On the density of states near the Fermi level and work function of films with (100) faces

Calculations with PBEsol in SIESTA yield the density of states near the Fermi level and work function of 10 films with (100) faces, which the table collects. The structures entering these calculations are those obtained earlier by relaxation with PBE.

| crystal | crystal structure | film | DOS within 0.2 eV of the Fermi level (states/eV per atom) | work function (eV) |
|---|---|---|---|---|
| NbReSi4(100) | C2/m | 15.8 Å | 0.38 | 5.02 |
| NbMoAs4(100) | C2/m | 12.6 Å | 0.45 | 4.76 |
| AlAu(100) | – | 13 Å, Al at the surface | 0.27 | 4.21 |
| TiCuGe(100) | Cmcm | 3.8 Å | 0.71 | 4.01 |
| Ti2SiC(100) | Pmn2_1 | 4.5 Å | 0.73 | 3.66 |
| TiNbSi2(100) | Immm | 3.6 Å | 1.14 | 3.34 |
| Hf4CdPd(100) | C2/m | 5.9 Å | 2.08 | 3.31 |
| Mg4ZnPd(100) | C2/m | 5.0 Å | 0.51 | 2.80 |
| Ti2N(100) | rutile | 5.0 Å | 1.51 | 2.57 |
| SrCa5(100) | C2/m | 9.7 Å | 0.93 | 1.56 |

No crystal here exceeds Hf4CdPd(100) in density of states near the Fermi level, and none falls below AlAu(100). On the whole, a higher density of states near the Fermi level goes with a smaller work function. Hf4CdPd(100) and SrCa5(100) depart from this pattern. The density of states near the Fermi level is higher for Hf4CdPd(100) (2.08 states/eV per atom) than for SrCa5(100) (0.93 states/eV per atom), yet the work function of Hf4CdPd(100), at 3.31 eV, is larger than the 1.56 eV found for SrCa5(100).